What follows is a table of 10 crystals of four elements with their minimum direct gap and effective electron mass, each value calculated with LDA in VASP.

\begin{tabular}{lrrr}
\hline
crystal & structure & minimum direct gap (eV) & electron mass (mₑ) \\
\hline
LaMgAlO4 & I4mm & 2.9 & 0.36 \\
Ba2SbPO6 & Fm-3m & 2.9 & 0.40 \\
Cd4SnSeS4 & I-4m2 & 0.8 & 0.17 \\
Mg2ZnSeS2 & Cm & 2.4 & 0.20 \\
SrHf2ZnO6 & P4/mmm & 0.5 & 0.28 \\
La2ScAlO6 & P4/mmm & 2.8 & 0.56 \\
Mg2TiSn3O10 & Cm & 2.8 & 0.47 \\
ZnPb2SeS2 & Cm & 1.0 & 0.20 \\
SiSnCO6 & P2 & 2.7 & 0.65 \\
SrCaPb2O6 & I-42m & 0.3 & 0.18 \\
\hline
\end{tabular}

- The minimum direct gap and the effective electron mass broadly go together here, so that a larger minimum direct gap usually comes with a larger effective electron mass.
- Not every pair fits, though. LaMgAlO4 has a minimum direct gap of 2.9 eV and SiSnCO6 one of 2.7 eV, so LaMgAlO4 is the one with the larger minimum direct gap, and still its effective electron mass of 0.36 mₑ is smaller than the 0.65 mₑ of SiSnCO6.
- I also found Ba2SbPO6 and La2ScAlO6 running the other way. The minimum direct gap of Ba2SbPO6 is larger than that of La2ScAlO6, 2.9 eV versus 2.8 eV, and yet the effective electron mass of Ba2SbPO6 is smaller, at 0.40 mₑ versus 0.56 mₑ.
- The 3 crystals that contain magnesium have a mean minimum direct gap of 2.7 eV, while the others average 1.6 eV.